The table lists the minimum optical phonon frequency, volume per atom and Young's modulus of 12 crystals of space group Cmmm, all calculated with PET-OMAD-S in UPET.

| crystal | min. optical phonon at Γ (cm⁻¹) | volume per atom (Å³) | Young's modulus (GPa) |
|---|---|---|---|
| YGa2Pd | 55 | 19.019 | 86 |
| Ta3Nb | 49 | 17.645 | 67 |
| Au7Pd | 62 | 16.594 | 73 |
| NbW5 | 118 | 15.979 | 281 |
| TiNbAl6 | 118 | 15.638 | 207 |
| Re2MoO9 | 39 | 14.617 | 278 |
| Ti2TaRu3 | 91 | 14.613 | 241 |
| AuRh3 | 89 | 14.271 | 295 |
| HfTiN | 124 | 13.540 | 307 |
| Zr2HfNbN4 | 65 | 11.361 | 358 |
| Ta5WC6 | -66 | 10.831 | 392 |
| ZrNb7N8 | -226 | 10.641 | 367 |

Of all entries, YGa2Pd shows the largest volume per atom (19.019 Å³), while ZrNb7N8 shows the smallest (10.641 Å³). The table shows a tendency for the volume per atom to decrease as the Young's modulus increases. Compare NbW5 with Ti2TaRu3: the Young's modulus of NbW5, 281 GPa, exceeds that of Ti2TaRu3, 241 GPa, yet the volume per atom of NbW5, 15.979 Å³, is larger than the 14.613 Å³ of Ti2TaRu3.

In the phonon table, a negative frequency stands for an imaginary mode, and such a mode shows that the structure is not stable in this form.